### Crystals that contain sulfur: net spin moment per atom and mean nearest-neighbour distance

For 8 crystals that contain sulfur, we calculate the net spin moment per atom and mean nearest-neighbour distance with rev-vdW-DF2, running the calculations in VASP, and collect the results in the table below. Unlike the other columns, the mean atomic mass needs no calculation beyond the formula itself. Such calculations cannot tell whether all of these crystals can be made. A few of them exist only on paper.

| crystal | net moment per atom (μB) | mean nearest-neighbour distance (Å) | mean atomic mass (u) |
|---|---|---|---|
| HfVSe3S (P3m1) | 0.17 | 2.5561 | 83.1 |
| HfVSeS3 (P3m1) | 0.18 | 2.4815 | 67.4 |
| FeWSeS3 (P3m1) | 0.29 | 2.3706 | 69.1 |
| CrCoS2Br2 (Pmm2) | 0.50 | 2.3475 | 55.8 |
| Mn2AsPS6 (Cm) | 0.79 | 2.2399 | 40.8 |
| FeS (P-62c) | 0.33 | 2.2218 | 44.0 |
| Re2S4Cl5 (P1) | 0.09 | 2.1898 | 61.6 |
| CuMoP2S6 (C2) | 0.30 | 2.1309 | 41.4 |

Between Re2S4Cl5, at 0.09 μB, and Mn2AsPS6, at 0.79 μB, lie the net spin moments per atom of all the other crystals. Sort the crystals by net spin moment per atom, and their mean atomic masses mostly run the other way. The trend does not hold for FeWSeS3 and Re2S4Cl5. The net spin moment per atom of FeWSeS3 (0.29 μB) exceeds that of Re2S4Cl5 (0.09 μB), while the mean atomic mass of FeWSeS3 (69.1 u) is higher than the 61.6 u of Re2S4Cl5. Another exception involves CrCoS2Br2 and CuMoP2S6. The net spin moment per atom of CrCoS2Br2 is larger, at 0.50 μB compared with 0.30 μB, but its mean atomic mass is higher: 55.8 u versus 41.4 u. On average, the net spin moment per atom comes to 0.21 μB for the 3 crystals that contain selenium and to 0.40 μB for the rest.